Below are the minimum direct gap, effective electron mass, mean nearest-neighbour distance and effective hole mass of 8 crystals of three elements, all computed with PBE using GPAW.

| crystal | minimum direct gap (eV) | electron mass (mₑ) | mean nearest-neighbour distance (Å) | hole mass (mₑ) |
|---|---|---|---|---|
| ZrHfO4 (R-3m) | 3.6 | 0.9 | 2.206 | 0.717 |
| ZrCoSb (half-Heusler) | 1.8 | 1.7 | 2.637 | 1.248 |
| GaCuS2 (P6_3/mmc) | 0.7 | 0.3 | 2.234 | 0.654 |
| RbLuO2 (R-3m) | 3.3 | 0.4 | 2.445 | 0.947 |
| HgPbSe2 (P3m1) | 0.6 | 0.1 | 2.778 | 0.581 |
| Ag2ICl (R-3m) | 0.6 | 0.2 | 2.920 | 0.463 |
| LiMgP (P4/nmm) | 1.8 | 0.4 | 2.520 | 0.569 |
| MgZnSe2 (Cmmm) | 1.8 | 0.2 | 2.509 | 0.614 |

On the whole, the minimum direct gap is smaller where the mean nearest-neighbour distance is larger. ZrCoSb and GaCuS2 are an exception. With 2.637 Å against 2.234 Å, ZrCoSb has the larger mean nearest-neighbour distance, yet its minimum direct gap of 1.8 eV is larger than the 0.7 eV of GaCuS2. Compare ZrHfO4 and GaCuS2: nearly equal mean nearest-neighbour distance (2.206 Å, 2.234 Å), clearly different minimum direct gap (3.6 eV, 0.7 eV). At 2.920 Å, the mean nearest-neighbour distance of Ag2ICl is the largest in the table. At 2.206 Å, that of ZrHfO4 is the smallest.